### Maximum shift of a host atom and density of states near the Fermi level in point defects in crystals that contain antimony

With rev-vdW-DF2 in VASP, we calculate the maximum shift of a host atom and density of states near the Fermi level of 9 point defects in crystals that contain antimony and list them below.

<table>
<tr><th>crystal</th><th>crystal structure</th><th>defect</th><th>max. shift of a host atom (Å)</th><th>DOS within 0.4 eV of the Fermi level (states/eV per atom)</th></tr>
<tr><td>GaBSbN</td><td>R3m</td><td>Sb-on-B antisite, cell of 28 atoms</td><td>2.095</td><td>0.20</td></tr>
<tr><td>BSbN2</td><td>P3m1</td><td>Sb interstitial, cell of 33 atoms</td><td>0.701</td><td>0.15</td></tr>
<tr><td>Bi3Sb3Se4S2</td><td>P3m1</td><td>Sb vacancy (site 3 of 3), cell of 35 atoms</td><td>0.379</td><td>0.30</td></tr>
<tr><td>AlBiSb2Te5</td><td>P3m1</td><td>Te-on-Bi antisite, cell of 36 atoms</td><td>0.251</td><td>0.39</td></tr>
<tr><td>PtGeSb2Te5</td><td>P3m1</td><td>Sb vacancy (site 2 of 2), cell of 35 atoms</td><td>0.202</td><td>0.48</td></tr>
<tr><td>GaGe2SbTe5</td><td>P3m1</td><td>Te vacancy (next to 3 Ga and 3 Ge), cell of 35 atoms</td><td>0.169</td><td>0.30</td></tr>
<tr><td>ZrWSb2Cl2</td><td>P-6m2</td><td>W-on-Sb antisite, cell of 24 atoms</td><td>0.169</td><td>0.31</td></tr>
<tr><td>ScGeSbSe4</td><td>R3m</td><td>Se vacancy (next to 3 Ge), cell of 27 atoms</td><td>0.129</td><td>0.36</td></tr>
<tr><td>Ni2SbTe2</td><td>P6_3/mmc</td><td>H interstitial, cell of 31 atoms</td><td>0.119</td><td>0.52</td></tr>
</table>

- We find the highest density of states near the Fermi level for the H interstitial in Ni2SbTe2, at 0.52 states/eV per atom, and the lowest density of states near the Fermi level for the Sb interstitial in BSbN2, at 0.15 states/eV per atom.
- Crystals with a higher density of states near the Fermi level mostly have a smaller maximum shift of a host atom.
- Compare the Te-on-Bi antisite in AlBiSb2Te5 and the Te vacancy in GaGe2SbTe5. The density of states near the Fermi level of the Te-on-Bi antisite in AlBiSb2Te5 is higher, 0.39 states/eV per atom against 0.30 states/eV per atom, but its maximum shift of a host atom is larger: 0.251 Å against 0.169 Å.
- Likewise, the Sb vacancy in PtGeSb2Te5 has a higher density of states near the Fermi level than the Se vacancy in ScGeSbSe4 (0.48 states/eV per atom against 0.36 states/eV per atom), and still its maximum shift of a host atom of 0.202 Å is larger than the 0.129 Å we compute for the Se vacancy in ScGeSbSe4.